The following table contains the calculated layer spacing, energy above the bulk, mean nearest-neighbour distance and band gap for 10 sheets that contain tin. All values were obtained with PBE+D3(BJ) in CP2K 2026.2.

| crystal | form | layer spacing (Å) | energy above the bulk (J/m²) | mean nearest-neighbour distance (Å) | band gap (eV) |
|---|---|---|---|---|---|
| SnPbI4 | 2 layers | 7.092 | 0.2 | 3.224 | 2.2 |
| Sn3Se2S4 | 2 layers | 5.814 | 0.4 | 2.626 | 0.9 |
| GeSnS4 | 2 layers | 5.710 | 0.4 | 2.469 | 0.9 |
| SnS2 | 3 layers | 5.697 | 0.4 | 2.600 | 1.3 |
| GeSn2Se6 | 2 layers | 5.880 | 0.4 | 2.653 | 0.2 |
| SnSe2 | 4 layers | 5.952 | 0.4 | 2.748 | 0.5 |
| Sn2SeS3 | 2 layers | 5.739 | 0.4 | 2.630 | 1.0 |
| GeSn3S8 | 2 layers | 5.670 | 0.4 | 2.530 | 1.1 |
| SnSeS | 3 layers | 5.841 | 0.4 | 2.659 | 0.6 |
| CuSnO2 | 3 layers | 4.176 | 0.4 | 2.042 | 0.0 |

- In most cases, a larger layer spacing was accompanied by a larger mean nearest-neighbour distance.
- The trend was broken by Sn3Se2S4 and Sn2SeS3: although the layer spacing was larger for Sn3Se2S4 (5.814 Å) than for Sn2SeS3 (5.739 Å), the mean nearest-neighbour distance of Sn3Se2S4 was smaller, at 2.626 Å against 2.630 Å.
- With 3.224 Å, SnPbI4 showed the largest mean nearest-neighbour distance of all entries. At the other end, the mean nearest-neighbour distance of CuSnO2 was 2.042 Å.